## Computed median optical transition energy, refractive index at 193 nm and volume per atom of crystals that contain selenium

This table holds the median optical transition energy, refractive index at 193 nm and volume per atom that I calculated for 13 crystals that contain selenium. The calculations were done with HSE06 in VASP. The mean atomic mass is not a result of the calculations. It follows directly from the formula.

```
crystal        structure  mean atomic mass (u)  median optical transition energy (eV)  refractive index at 193 nm  volume per atom (Å³)
Mg4SeO3            Pm-3m                  28.0                                  9.890                        2.46                12.469
Mg4Se3O            Pm-3m                  43.8                                  7.365                        3.44                17.977
Mg3ZnSe2S2          Cmm2                  45.0                                  7.628                        2.89                23.634
CuBSeS               P-4                  46.3                                  6.802                        2.38                15.505
MgSe           rock salt                  51.6                                  6.718                        3.01                20.305
Mg3ZnSe4           P-43m                  56.8                                  7.088                        2.82                25.469
CuBSe2             I-42d                  58.1                                  6.306                        2.10                16.956
Al2TeSeS              Cc                  58.5                                  6.635                        2.57                27.241
AlCuSe2         P6_3/mmc                  62.1                                  6.329                        2.39                21.962
Al3GaTe2Se2S2         P1                  62.8                                  6.497                        2.53                27.366
ZnCuAgSiSe4          I-4                  72.6                                  6.061                        2.29                22.947
GaCuSe2            I-42d                  72.8                                  5.894                        2.46                22.170
InAgSe2            I-42d                  95.2                                  5.459                        2.27                28.249
```

The largest value of refractive index at 193 nm in this set, 3.44, is that of Mg4Se3O. The smallest, 2.10, is that of CuBSe2. Sorting by median optical transition energy shows a tendency: the crystals with a higher median optical transition energy mostly have a higher refractive index at 193 nm.

This does not hold for Mg4SeO3 and MgSe. Although Mg4SeO3 has the higher median optical transition energy (9.890 eV against 6.718 eV), its refractive index at 193 nm of 2.46 is lower than that of MgSe, 3.01. The median optical transition energy hardly separates CuBSeS from MgSe (6.802 eV against 6.718 eV). The refractive index at 193 nm, however, does: 2.38 for CuBSeS, 3.01 for MgSe. The mean refractive index at 193 nm is 2.92 for the 5 crystals that contain magnesium and 2.37 for those that do not.